# Calculated density of states near the Fermi level and mean nearest-neighbour distance of crystals that contain molybdenum

Here the calculated density of states near the Fermi level and mean nearest-neighbour distance are shown for 12 crystals that contain molybdenum. The values come from rev-vdW-DF2 calculations carried out in VASP. No calculation is involved in the mean atomic mass, which is obtained from the formula.

| crystal | structure | DOS within 0.2 eV of the Fermi level (states/eV per atom) | mean nearest-neighbour distance (Å) | mean atomic mass (u) |
|---|---|---|---|---|
| MoSnTe4 | P2/m | 0.659 | 2.77 | 120.8 |
| HfMoTe2S2 | P-6m2 | 0.542 | 2.69 | 99.0 |
| PtMoTe2Se2 | P3m1 | 0.499 | 2.61 | 117.4 |
| NbMoSe3S | P3m1 | 0.464 | 2.53 | 76.3 |
| TaMoSe3S | P3m1 | 0.443 | 2.53 | 91.0 |
| NbCr2MoN2 | P4mm | 0.436 | 2.05 | 53.5 |
| MoPbSe2S2 | Cm | 0.434 | 2.53 | 87.5 |
| HfMo2Se6 | P-3m1 | 0.391 | 2.59 | 93.8 |
| MoSnSe2S2 | P3m1 | 0.275 | 2.56 | 72.8 |
| ZrMoSnSe6 | P3m1 | 0.272 | 2.66 | 86.6 |
| VMoSe3S | P3m1 | 0.255 | 2.47 | 69.3 |
| MoBiN3 | P4mm | 0.129 | 1.98 | 69.4 |

The two ends of the density of states near the Fermi level column are MoSnTe4, whose value of 0.659 states/eV per atom is the highest, and MoBiN3, whose value of 0.129 states/eV per atom is the lowest. As a general tendency, the density of states near the Fermi level and the mean atomic mass rise together: crystals whose density of states near the Fermi level is higher usually have a higher mean atomic mass. This does not hold for NbMoSe3S and HfMo2Se6. Although NbMoSe3S has the higher density of states near the Fermi level of the two (0.464 states/eV per atom against 0.391 states/eV per atom), its mean atomic mass is lower, at 76.3 u against 93.8 u. Another case that does not follow the tendency is NbCr2MoN2 compared with ZrMoSnSe6. With 0.436 states/eV per atom, NbCr2MoN2 has the higher density of states near the Fermi level of the two, against 0.272 states/eV per atom for ZrMoSnSe6, but its mean atomic mass of 53.5 u is lower than the 86.6 u found for ZrMoSnSe6.